The table lists the effective electron mass and band gap of 9 crystals that contain potassium, calculated with WC in SIESTA 5.4.2. All structures had first been relaxed with r2SCAN.

```json
[
  {"crystal": "KAlSiO4", "structure": "P6_3", "electron mass (mₑ)": 0.49, "band gap (eV)": 4.715},
  {"crystal": "KScSiO4", "structure": "P6_3", "electron mass (mₑ)": 0.54, "band gap (eV)": 4.453},
  {"crystal": "KGaSiO4", "structure": "P6_3", "electron mass (mₑ)": 0.48, "band gap (eV)": 4.032},
  {"crystal": "K2SrC2O6", "structure": "R-3m", "electron mass (mₑ)": 0.70, "band gap (eV)": 4.012},
  {"crystal": "K3TaO8", "structure": "I-42m", "electron mass (mₑ)": 1.51, "band gap (eV)": 3.148},
  {"crystal": "KYHf2O6", "structure": "P4/mmm", "electron mass (mₑ)": 0.49, "band gap (eV)": 2.987},
  {"crystal": "KYZr2O6", "structure": "P4/mmm", "electron mass (mₑ)": 0.50, "band gap (eV)": 2.598},
  {"crystal": "KYSn2O6", "structure": "P4/mmm", "electron mass (mₑ)": 0.21, "band gap (eV)": 1.345},
  {"crystal": "KAuCl4", "structure": "P2_1/c", "electron mass (mₑ)": 0.91, "band gap (eV)": 1.160}
]
```

At the top of the range in band gap stood KAlSiO4 with 4.715 eV, and at the bottom KAuCl4 with 1.160 eV. Across the table, the band gap gave no clear indication of the effective electron mass. For the crystals that contain silicon, 3 in all, the mean band gap came to 4.400 eV. The others averaged 2.542 eV.